Minimum optical phonon frequency, density and formation energy of crystals that contain cadmium

Unnamed-code calculations with r2SCAN+rVV10 provided the minimum optical phonon frequency, density and formation energy of the 11 crystals that contain cadmium in the table.

```
crystal            min. optical phonon at Γ (cm⁻¹)  density (g/cm³)  formation energy (eV/atom)
CdCoSe2 (P-4m2)                                 61              5.8                       -0.24
Ba4CdHgSn2 (R-3m)                               33              6.2                       -0.70
Ti2CdPb (Pmmm)                                  72              9.0                       -0.03
CdPbI4 (R-3m)                                   16              5.9                       -0.98
LiCd2P2 (I4/mmm)                              -139              4.7                       -0.04
Cd2SeS (P4/nmm)                                 43              6.5                       -0.72
Zn2Cd2SeS3 (P3m1)                               19              4.8                       -0.86
CdPbI4 (P3m1)                                   16              5.9                       -0.98
La2MnCdO6 (R-3)                                 85              7.0                       -2.85
Cd2AsBr (P3m1)                                  27              5.1                       -0.45
CdPbTe2 (R-3m)                                  49              7.8                       -0.44
```

- A higher minimum optical phonon frequency tends to accompany a higher density, though not in every case.
- Although CdCoSe2 has a higher minimum optical phonon frequency than Ba4CdHgSn2 (61 cm⁻¹ and 33 cm⁻¹), its density of 5.8 g/cm³ is lower than the 6.2 g/cm³ of Ba4CdHgSn2.
- In addition, Cd2AsBr has a higher minimum optical phonon frequency than CdPbI4 (R-3m) (27 cm⁻¹ and 16 cm⁻¹, respectively) but a lower density (5.1 g/cm³ and 5.9 g/cm³, respectively), which constitutes a further exception.
- Of the crystals listed, La2MnCdO6 has the highest minimum optical phonon frequency (85 cm⁻¹) and LiCd2P2 the lowest (-139 cm⁻¹).

Where a phonon frequency in the table is negative, the frequency is imaginary. This signifies that the structure is not stable in the form shown.